### Crystals of space group R32 that contain gallium: formation energy, mean nearest-neighbour distance and band gap

Here are 15 crystals of space group R32 that contain gallium. For each one the table gives the formation energy, mean nearest-neighbour distance and band gap. These are calculated values, from PBE runs in VASP.

```
crystal     formation energy (eV/atom)  mean nearest-neighbour distance (Å)  band gap (eV)
Zn5Ga                           0.0351                                2.615           0.00
Hf3Ga2W3                        0.0225                                2.671           0.00
AlGaSe3                        -0.5813                                2.560           0.00
AlGaS3                         -0.7492                                2.406           1.35
Al5GaN6                        -1.1020                                1.910           2.76
Ga3InB4O12                     -2.0701                                1.516           2.34
AlGa3O6                        -2.1026                                1.934           2.96
Al2GaInO6                      -2.2694                                1.949           2.72
ScGa3B4O12                     -2.3076                                1.514           3.61
LaGa3B4O12                     -2.3689                                1.522           4.24
YGa3B4O12                      -2.3696                                1.519           4.40
Sc2GaInO6                      -2.5525                                2.062           3.07
ScGaO3                         -2.6288                                2.016           3.65
LaYGa2O6                       -2.6535                                2.061           3.49
Al3GaO6                        -2.7107                                1.883           4.57
```

The largest mean nearest-neighbour distance belongs to Hf3Ga2W3, with 2.671 Å. The smallest mean nearest-neighbour distance belongs to ScGa3B4O12, with 1.514 Å. On the whole, a crystal with a larger band gap has a smaller mean nearest-neighbour distance. This is a tendency, not a law. ScGaO3 and Ga3InB4O12 break the pattern. With 3.65 eV against 2.34 eV, ScGaO3 has the larger band gap. Its mean nearest-neighbour distance of 2.016 Å is larger than the 1.516 Å of Ga3InB4O12. The same happens with Al3GaO6 and ScGa3B4O12. Of the two, Al3GaO6 has the larger band gap: 4.57 eV as against 3.61 eV. But the mean nearest-neighbour distance of Al3GaO6 is larger than that of ScGa3B4O12, at 1.883 Å as against 1.514 Å. ScGa3B4O12 and ScGaO3 have almost the same band gap: 3.61 eV and 3.65 eV. Their mean nearest-neighbour distance differs clearly, 1.514 Å against 2.016 Å. Look at this series, where one element moves down a group: ScGa3B4O12 1.514 Å, YGa3B4O12 1.519 Å, LaGa3B4O12 1.522 Å. The mean nearest-neighbour distance rises at every step.